**Values of maximum atomic spin moment and degree of spin polarisation near the Fermi level for crystals that contain sulfur**

The table lists the maximum atomic spin moment and degree of spin polarisation near the Fermi level of 10 crystals that contain sulfur, calculated with PBE in CP2K. The geometries were taken from a prior relaxation with PBEsol.

| crystal | max. spin moment of an atom (μB) | degree of spin polarisation (%) |
|---|---|---|
| Co2SO (P3m1) | 1.974 | 8.2 |
| VMnCS (P3m1) | 2.449 | 11.7 |
| TiCrAgS4 (P2/m) | 3.016 | 19.8 |
| NiCu2SnS4 (I-4) | 0.580 | 27.9 |
| InCo3BiS2 (R-3m) | 0.341 | 52.4 |
| Ga2NiSe2S2 (C2) | 1.132 | 74.6 |
| ZnCoSO (P3m1) | 2.559 | 78.5 |
| HfVS4 (P-4m2) | 1.734 | 80.8 |
| VAlS3 (R32) | 2.241 | 100.0 |
| Ga2FeS4 (P-42m) | 3.399 | 100.0 |

The maximum atomic spin moment does not follow the degree of spin polarisation near the Fermi level in any consistent way here.